For each of 16 films with (001) faces, the table shows the density of states near the Fermi level and work function. These are calculated values (r2SCAN, VASP 6.6.1). The structures come from an earlier relaxation with PBE.

| crystal | crystal structure | film | DOS within 0.2 eV of the Fermi level (states/eV per atom) | work function (eV) |
|---|---|---|---|---|
| VO2(001) | P4_2/mnm | 5.7 Å | 0.4 | 5.222 |
| Hf2Cu(001) | I4/mmm | 16.8 Å | 1.3 | 3.787 |
| TaW2(001) | Fmmm | 20.4 Å | 0.5 | 4.930 |
| TiGe2(001) | Fddd | 6.6 Å | 1.0 | 4.172 |
| PtSn4(001) | Ccce | 9.8 Å | 0.5 | 4.476 |
| CuF2(001) | P2_1/c | 7.0 Å | 0.6 | 7.533 |
| CuAsS(001) | Pnma | 8.2 Å | 0.5 | 5.036 |
| PtW(001) | Pmma | 10.0 Å | 0.8 | 5.200 |
| AlNi(001) | Pmmn | 20.4 Å | 0.5 | 3.889 |
| NiPd2RuGe2(001) | P-4m2 | 13.0 Å | 0.9 | 4.668 |
| ZrSi2(001) | Cmcm | 5.5 Å | 0.5 | 4.326 |
| GaPt(001) | P2_13 | 5.0 Å | 0.4 | 4.868 |
| Ni3Sn4(001) | C2/m | 15.3 Å | 0.6 | 4.386 |
| Au(001) | – | 12 Å, Au at the surface | 0.3 | 4.897 |
| AuSn4(001) | Ccce | 6.6 Å | 0.4 | 4.167 |
| VPt2(001) | Immm | 8.4 Å | 1.2 | 5.197 |

There is no obvious link between the density of states near the Fermi level and the work function here. The mean work function is 5.452 eV among the 3 crystals that contain copper and 4.646 eV among the others.